**Calculated mean nearest-neighbour distance and density of states near the Fermi level for a set of crystals of space group P3m1**

The following table summarizes calculated mean nearest-neighbour distance and density of states near the Fermi level for 10 crystals of space group P3m1. The calculations employed LDA as implemented in GPAW 26.7.0.

```
crystal    mean nearest-neighbour distance (Å)  DOS within 0.2 eV of the Fermi level (states/eV per atom)
WMoB                                    2.1392                                                        0.4
TaSiC2                                  1.9427                                                        0.5
InAuSb2                                 2.6648                                                        0.5
Sn5C                                    2.4896                                                        0.3
Al3NiCuRu                               2.4858                                                        0.5
HfC                                     2.0109                                                        0.3
HfTeSe                                  2.6985                                                        0.2
NbPBr                                   2.5200                                                        0.8
HfTaNbC3                                2.2208                                                        0.3
Si3Sn2Pb3                               2.6221                                                        0.1
```

For the crystals listed, the density of states near the Fermi level shows no evident dependence on the mean nearest-neighbour distance. The density of states near the Fermi level ranges from 0.1 states/eV per atom for Si3Sn2Pb3 to 0.8 states/eV per atom for NbPBr. Separating the 3 crystals that contain hafnium from the rest gives mean density of states near the Fermi level values of 0.3 states/eV per atom and 0.4 states/eV per atom, respectively.